### Crystals that contain potassium and their band gap and effective hole mass

The calculations cover 10 crystals that contain potassium. They were run with PW91 in FLEUR MaX-R8.1. The table collects the resulting band gap and effective hole mass. Before these calculations, all structures had been relaxed with PBEsol.

| crystal | band gap (eV) | hole mass (mₑ) |
|---|---|---|
| KPb2PCl2 (P-6m2) | 0.323 | 0.6 |
| RbKSn2O3 (R-3m) | 1.116 | 0.2 |
| KCuAgI3 (Pmm2) | 1.613 | 0.7 |
| KScTi2O6 (I-42m) | 2.071 | 1.1 |
| KTlI2 (P-3m1) | 2.903 | 1.1 |
| KTlBr2 (P-3m1) | 3.192 | 1.1 |
| KTlCl2 (P-3m1) | 3.688 | 1.2 |
| K4ICl3 (Pm-3m) | 4.686 | 1.3 |
| K2BrCl (P4/mmm) | 4.848 | 1.4 |
| KCl (rock salt) | 5.284 | 1.6 |

The band gap is largest for KCl (5.284 eV). It is smallest for KPb2PCl2 (0.323 eV). The band gap and the effective hole mass tend to go together. A larger band gap mostly comes with a larger effective hole mass. Compare RbKSn2O3 with KPb2PCl2. The band gap of RbKSn2O3 is larger, 1.116 eV against 0.323 eV. But the effective hole mass of RbKSn2O3 is smaller, 0.2 mₑ against 0.6 mₑ. The 5 crystals that contain chlorine have a mean band gap of 3.766 eV. The others have a mean of 2.179 eV. With PW91, calculated band gaps usually come out too small compared with measurements.